14 films that contain aluminium listed. Their minimum direct gap, electron affinity and ionisation energy were calculated with PBE+D4, run in VASP. Geometry came from an earlier relaxation with PBE, not with the method used here.

```
crystal             crystal structure                     film  minimum direct gap (eV)  electron affinity (eV)  ionisation energy (eV)
KAlF4(100)                          –    7 Å, F at the surface                    6.371                     2.7                     9.1
KAlHF3(100)                         –    7 Å, H at the surface                    5.909                     1.6                     7.2
KAlClF3(100)                        –   7 Å, Cl at the surface                    5.128                     2.7                     7.8
Al2O3(100)                       C2/m                   17.4 Å                    4.504                     2.5                     6.8
KAlBrF3(100)                        –   7 Å, Br at the surface                    4.444                     2.6                     7.0
LiAlS2(11-20)                     R3m                    7.6 Å                    2.608                     3.5                     6.1
AlAgTe2(11-20)                   R-3m                    8.2 Å                    2.226                     3.4                     5.5
AlBN2(010)                          –  10 Å, Al at the surface                    2.199                     3.1                     5.2
Al5As3P2(11-20)                   R3m                    4.0 Å                    2.171                     3.7                     5.8
AlAs(110)                 zinc blende                   16.2 Å                    1.598                     4.3                     5.3
Al2Ga2InSb5(11-20)                R3m                    8.9 Å                    0.984                     3.9                     4.7
Al2CuAgO4(11-20)                P-6m2                    4.4 Å                    0.966                     3.6                     4.6
AlGaIn2N4(010)                     Cm                    8.4 Å                    0.792                     4.5                     5.3
AlBSb2(11-20)                     R3m                    8.1 Å                    0.669                     4.3                     4.7
```

Sorting by ionisation energy roughly sorts by minimum direct gap too. A higher ionisation energy mostly goes with a larger minimum direct gap. AlGaIn2N4(010) is an exception with respect to Al2Ga2InSb5(11-20). Its ionisation energy is higher (5.3 eV against 4.7 eV), but its minimum direct gap is smaller (0.792 eV against 0.984 eV).

For ionisation energy, KAlF4(100) is at the top with 9.1 eV and Al2CuAgO4(11-20) at the bottom with 4.6 eV. The 4 crystals that contain fluorine average 7.8 eV in ionisation energy. The others average 5.4 eV.